This table holds 8 crystals of three elements. Each row gives the maximum zone-centre phonon frequency without LO shift, mean nearest-neighbour distance and minimum optical phonon frequency, calculated with r2SCAN in VASP.

```
crystal      structure  max. phonon at Γ, no LO shift (cm⁻¹)  mean nearest-neighbour distance (Å)  min. optical phonon at Γ (cm⁻¹)
TiCoSb    half-Heusler                                 262.1                               2.5349                            237.0
MgCuSb    half-Heusler                                 213.4                               2.6786                            165.9
GeSnO4            Cmmm                                 808.2                               1.9265                            133.0
Sr2CuO3           Immm                                 528.0                               2.1385                            120.0
AgAu2Pt          F-43m                                 153.4                               2.8028                             84.2
MgCdS2             R3m                                 340.4                               2.4710                             65.2
Mg2AuAs        Heusler                                 220.4                               2.8847                             46.9
GaIn2Sb3          P3m1                                 214.2                               2.7490                             35.9
```

Crystals with a larger mean nearest-neighbour distance mostly have a lower maximum zone-centre phonon frequency without LO shift. MgCuSb has a mean nearest-neighbour distance of 2.6786 Å and a maximum zone-centre phonon frequency without LO shift of 213.4 cm⁻¹. Mg2AuAs has a larger mean nearest-neighbour distance, 2.8847 Å. Its maximum zone-centre phonon frequency without LO shift, 220.4 cm⁻¹, is nonetheless higher. This pair goes against the trend. GeSnO4 shows the smallest mean nearest-neighbour distance, 1.9265 Å. Mg2AuAs shows the largest, 2.8847 Å.